Crystals that contain ruthenium: mean nearest-neighbour distance and density

This table covers mean nearest-neighbour distance and density for 8 crystals that contain ruthenium. The numbers come from calculations. They were run in UPET with PET-OMat-S. The atomic mass column needs no calculation. The formula fixes it.

```
crystal               mean nearest-neighbour distance (Å)  mean atomic mass (u)  density (g/cm³)
MgZrInRu (P4mm)                                     2.837                  82.9             7.08
Ag2Ru (antifluorite)                                2.699                 105.6             8.69
IrRu3 (P-6m2)                                       2.656                 123.9            14.75
Ni2RhRu (P3m1)                                      2.530                  80.3            10.60
Co3RuSi8 (Cmmm)                                     2.339                  41.9             5.12
NiRuSiSn (Pmn2_1)                                   2.424                  76.6             8.03
AlRuBi2O6 (R-3)                                     2.042                  64.2             8.94
LaRuBi2O6 (R3)                                      2.170                  75.4             8.14
```

Compare the mean nearest-neighbour distance with the mean atomic mass. Crystals with a larger mean nearest-neighbour distance mostly have a higher mean atomic mass too. This is a tendency, not a rule. Not every pair fits. MgZrInRu has the larger mean nearest-neighbour distance, 2.837 Å compared with 2.656 Å for IrRu3. Its mean atomic mass, 82.9 u, is lower than the 123.9 u of IrRu3.

Calculations like these leave one question open. Can each crystal actually be made? They do not say, and some crystals here are only predicted.